**Crystals that contain zirconium: calculated densities of states near the Fermi level**

We calculated the densities of states near the Fermi level of 12 crystals that contain zirconium with PBEsol in SIESTA. The results are collected in the table below. Before these calculations, the structures had been relaxed with PBE, which is a different method. Unlike the other columns, the mean atomic mass is fixed by the formula and needs no calculation.

```
crystal     structure  mean atomic mass (u)  DOS within 0.2 eV of the Fermi level (states/eV per atom)
LuZrNbAl         Pmm2                 96.52                                                       1.33
Zr2Al          I4/mcm                 69.81                                                       1.14
Zr4Mo2CN        P-3m1                 72.85                                                       1.08
ZrFePdSi2       I-4m2                 61.93                                                       0.57
ZrZn2AuPd4       R-3m                105.58                                                       0.55
Zr2HfNbSi4       Pmmm                 70.77                                                       0.50
ZrTi2Nb2N5        R3m                 44.28                                                       0.39
Zr3Nb2N5         R-3m                 52.95                                                       0.37
Zr5CN4           R-3m                 52.42                                                       0.33
CaZrNbPbO6      F-43m                 52.74                                                       0.32
ZrTiSi2        Pmc2_1                 48.82                                                       0.31
Zr3CN2         I4/mmm                 52.28                                                       0.27
```

Crystals with a higher mean atomic mass mostly have a higher density of states near the Fermi level as well. This is a tendency, not a strict rule. The tendency does not hold for ZrZn2AuPd4 and Zr2Al. For ZrZn2AuPd4, the mean atomic mass is 105.58 u and the density of states near the Fermi level is 0.55 states/eV per atom. For Zr2Al, they are 69.81 u and 1.14 states/eV per atom. So ZrZn2AuPd4 has the higher mean atomic mass but the lower density of states near the Fermi level.